Calculations with LDA in GPAW 26.7.0 yielded the ionisation energy, electron affinity and band gap of 12 sheets that contain oxygen, which are listed below. The crystal structures had previously been relaxed with rev-vdW-DF2.

\begin{tabular}{lrrrr}
\hline
crystal & form & ionisation energy (eV) & electron affinity (eV) & band gap (eV) \\
\hline
MgPbO2 & 4 layers & 4.57 & 2.642 & 1.93 \\
Sn2PbO3 & 2 layers & 4.70 & 3.337 & 1.36 \\
HfSnO3 & 2 layers & 5.20 & 2.667 & 2.53 \\
SnO & 2 layers & 5.44 & 3.403 & 2.04 \\
GeSnO2 & single layer & 5.78 & 4.125 & 1.66 \\
TiGeO3 & single layer & 5.93 & 4.132 & 1.80 \\
GeSiO3 & single layer & 6.07 & 1.858 & 4.22 \\
PbSeO3 & 2 layers & 6.19 & 3.087 & 3.10 \\
BiIO & 2 layers & 6.50 & 5.090 & 1.41 \\
WO2 & turned 180°, O over W & 6.53 & 5.335 & 1.19 \\
MoBr2O2 & single layer & 6.79 & 5.877 & 0.92 \\
MoO3 & 3 layers & 8.56 & 7.081 & 1.48 \\
\hline
\end{tabular}

The band gap is largest for GeSiO3 (4.22 eV) and smallest for MoBr2O2 (0.92 eV). Crystals with a larger band gap tend to have a smaller electron affinity. One departure from the trend involves TiGeO3 and Sn2PbO3: TiGeO3 has the larger band gap of the two (1.80 eV versus 1.36 eV) but the larger electron affinity (4.132 eV versus 3.337 eV).